**Ionisation energy and band gap calculated for films that contain arsenic**

The table below lists the ionisation energy and band gap of 15 films that contain arsenic. All values were calculated with PBE in Quantum ESPRESSO.

| crystal | crystal structure | film | ionisation energy (eV) | band gap (eV) |
|---|---|---|---|---|
| Ga3SbAs2(11-20) | P3m1 | 6.3 Å | 4.87 | 0.299 |
| AlAs(11-20) | wurtzite | 4.0 Å | 5.71 | 2.010 |
| AlGa2As3(11-20) | P3m1 | 8.1 Å | 5.09 | 1.111 |
| GaCuAsCl(010) | Cc | 7.9 Å | 4.89 | 1.153 |
| Al2GaAs2N(100) | Imm2 | 3.8 Å | 5.65 | 2.149 |
| Ga2AsP(110) | Pmc2_1 | 6.9 Å | 5.14 | 1.345 |
| Na2PdAs2(100) | Cmcm | 6.0 Å | 2.50 | 0.337 |
| PbSbAsO6(11-20) | P312 | 7.8 Å | 7.20 | 2.451 |
| AlGaAsN(11-20) | R3m | 5.3 Å | 4.80 | 0.572 |
| GaInAsP(100) | Pmn2_1 | 8.3 Å | 5.15 | 1.231 |
| Al3GaAs3P(11-20) | R3m | 8.0 Å | 5.35 | 1.177 |
| Ga5As2P3(100) | I-4m2 | 5.9 Å | 5.17 | 0.362 |
| Ga2In2AsP3(11-20) | R3m | 6.1 Å | 5.22 | 0.573 |
| Al3In2As3P2(11-20) | R3m | 8.2 Å | 5.30 | 1.290 |
| Al2Ga2SbAs3(11-20) | R3m | 10.4 Å | 4.93 | 0.715 |

Of the crystals in the table, PbSbAsO6(11-20) has the highest ionisation energy, at 7.20 eV, and Na2PdAs2(100) has the lowest, at 2.50 eV. In most cases, a higher ionisation energy goes together with a larger band gap. Compare Ga5As2P3(100) and GaCuAsCl(010): the ionisation energy is higher for Ga5As2P3(100) (5.17 eV as opposed to 4.89 eV), yet the band gap of Ga5As2P3(100) is smaller, at 0.362 eV against 1.153 eV. Ga2AsP(110) and Ga5As2P3(100) have nearly the same ionisation energy (5.14 eV and 5.17 eV), yet their values of band gap differ clearly: 1.345 eV and 0.362 eV.